Results for elemental crystals: elastic constant C13, shear modulus and Debye temperature

What follows is a table of 7 elemental crystals together with their elastic constant C13, shear modulus and Debye temperature, each value calculated with EAM in LAMMPS.

```
crystal,structure,C13 (GPa),shear modulus (GPa),elastic Debye temperature (K)
Ru,hcp,335.1,192,551.14
Re,hcp,234.0,169,385.08
Au,P6_3/mmc,135.4,28,158.51
Au,hcp,132.6,28,159.91
Zr,hcp,67.0,31,255.22
Ti,P6/mmm,47.2,32,346.27
Mg,P6_3/mmc,17.6,19,379.05
```

The highest elastic constant C13 in this set belongs to Ru (335.1 GPa), and the lowest elastic constant C13 belongs to Mg (17.6 GPa). In general, a higher elastic constant C13 goes along with a higher shear modulus in these crystals, with some exceptions. One exception is Au (P6_3/mmc) compared with Ti. Although the elastic constant C13 of Au (P6_3/mmc) is higher, at 135.4 GPa against 47.2 GPa, its shear modulus of 28 GPa is lower than the 32 GPa of Ti.